## Ionisation energy and minimum direct gap across films that contain arsenic

The table holds calculated ionisation energy and minimum direct gap for 13 films that contain arsenic. All runs used HSE06 in VASP 6.6.1. I used structures that had already been relaxed with PBEsol.

| crystal | crystal structure | film | ionisation energy (eV) | minimum direct gap (eV) |
|---|---|---|---|---|
| In3SbAs2(11-20) | P3m1 | 6.6 Å | 5.176 | 1.148 |
| GaIn2As3(100) | I-4m2 | 6.3 Å | 5.242 | 1.450 |
| Al2BAs3(010) | – | 11 Å, As at the surface | 5.051 | 1.489 |
| AlIn2Sb2As(11-20) | P3m1 | 8.9 Å | 5.168 | 1.595 |
| Ga3SbAs2(100) | I-4m2 | 4.1 Å | 5.224 | 1.676 |
| Al3AsP2(11-20) | P3m1 | 9.8 Å | 6.047 | 1.716 |
| Cd2AsBr(11-20) | P3m1 | 6.7 Å | 5.645 | 1.849 |
| GaIn4As4P(100) | I-4m2 | 4.2 Å | 5.485 | 1.946 |
| AlGa4As4P(100) | I-4m2 | 8.0 Å | 5.535 | 2.122 |
| Al2AsP(11-20) | R3m | 17.8 Å | 5.929 | 2.128 |
| GaAs(11-20) | wurtzite | 10.0 Å | 5.508 | 2.129 |
| Al6SbAsP4(100) | – | 8 Å, Sb at the surface | 6.002 | 2.253 |
| Ga3SbAsP(11-20) | P3m1 | 4.1 Å | 5.602 | 2.350 |

The highest ionisation energy in the table belongs to Al3AsP2(11-20), at 6.047 eV, and the lowest to Al2BAs3(010), at 5.051 eV. As a rule, the ionisation energy is higher where the minimum direct gap is larger, with some exceptions. Compare GaAs(11-20) with Al3AsP2(11-20): GaAs(11-20) has the larger minimum direct gap (2.129 eV versus 1.716 eV), but an ionisation energy (5.508 eV) that is lower than that of Al3AsP2(11-20) (6.047 eV).